The data cover 12 films that contain sulfur. Their ionisation energy, band gap and electron affinity were computed in SIESTA 5.4.2 at the PBEsol+D3 level. These calculations start from structures relaxed with PBEsol.

```
crystal,crystal structure,film,ionisation energy (eV),band gap (eV),electron affinity (eV)
Mg3ZnS4(11-20),R-3m,3.6 Å,6.239,3.4,2.807
K2SBr2O5(11-20),–,"12 Å, S at the surface",6.167,3.0,3.122
LiAlS2(11-20),P3m1,7.5 Å,6.021,2.6,3.386
MgZnCd2S4(010),Cm,8.0 Å,6.323,2.5,3.781
La2SO2(11-20),P-3m1,8.0 Å,4.019,2.5,1.548
InAgS2(110),I-42d,4.1 Å,6.082,2.2,3.913
Zn2CdSe2S(11-20),P3m1,8.1 Å,5.795,2.1,3.716
CsLuS2(11-20),P6_3/mmc,9.9 Å,3.643,2.0,1.682
ZnCd2SeS2(100),I-4m2,8.1 Å,5.784,1.7,4.042
MgZn4S5(100),I-4,17.1 Å,5.889,1.7,4.229
MgCd3S4(010),P2_1/m,7.6 Å,5.121,0.6,4.564
CuBiS2(100),Pnma,15.4 Å,4.528,0.3,4.261
```

The largest electron affinity in the table belongs to MgCd3S4(010), at 4.564 eV. The smallest belongs to La2SO2(11-20), at 1.548 eV. Crystals with a larger electron affinity mostly have a smaller band gap. This is a tendency, and exceptions occur. Against the trend, the band gap of MgZnCd2S4(010) is larger than that of CsLuS2(11-20), at 2.5 eV against 2.0 eV. This holds although the electron affinity of MgZnCd2S4(010) is larger, at 3.781 eV against 1.682 eV.